Table of band gap and maximum atomic spin moment for a set of crystals of space group Fm-3m that contain fluorine

For this screening we calculated the band gap and maximum atomic spin moment of 12 crystals of space group Fm-3m that contain fluorine using r2SCAN as implemented in the unnamed code, and the results are collected in the table.

```
crystal,band gap (eV),max. spin moment of an atom (μB)
Cs3CeF6,0.96,0.929
ZrMnF6,3.46,4.254
Rb3CeF6,0.70,0.928
Cs2TlMoF6,2.63,1.706
ZrNiF6,3.39,1.745
SrMnF6,3.61,2.562
MnZnF6,2.59,2.568
Cs3CoF6,0.00,3.104
ZrCoF6,0.00,2.635
HfVF6,2.39,2.416
Cs2CdMoF6,0.19,1.766
ZrCuF6,0.00,0.814
```

In this table, the band gap and the maximum atomic spin moment show no clear relation to each other. The 3 crystals that contain manganese have a mean band gap of 3.22 eV, compared with 1.14 eV for the rest.